Calculated values of density of states near the Fermi level, surface energy and mean nearest-neighbour distance for 7 films with (010) faces follow. Method: PBEsol. Program: GPAW 26.7.0.

| crystal | crystal structure | film | DOS within 0.2 eV of the Fermi level (states/eV per atom) | surface energy (J/m²) | mean nearest-neighbour distance (Å) |
|---|---|---|---|---|---|
| MnMo(010) | Cmmm | 12.7 Å | 1.136 | 2.919 | 2.542 |
| W3Si5Ge(010) | Fmm2 | 6.8 Å | 0.693 | 2.565 | 2.524 |
| TiNbSi4(010) | Amm2 | 5.3 Å | 0.681 | 2.182 | 2.489 |
| PtGe(010) | Pnma | 7.4 Å | 0.405 | 1.407 | 2.462 |
| NiCu5(010) | C2/m | 3.8 Å | 0.575 | 1.954 | 2.432 |
| Ru2AsP(010) | Pmn2_1 | 5.6 Å | 1.142 | 2.142 | 2.371 |
| SiGeC(010) | Imm2 | 6.9 Å | 0.165 | 1.510 | 2.003 |

A larger mean nearest-neighbour distance mostly goes with a higher surface energy in this table. PtGe(010) has a larger mean nearest-neighbour distance than Ru2AsP(010) (2.462 Å against 2.371 Å). Its surface energy is nevertheless lower: 1.407 J/m² against 2.142 J/m².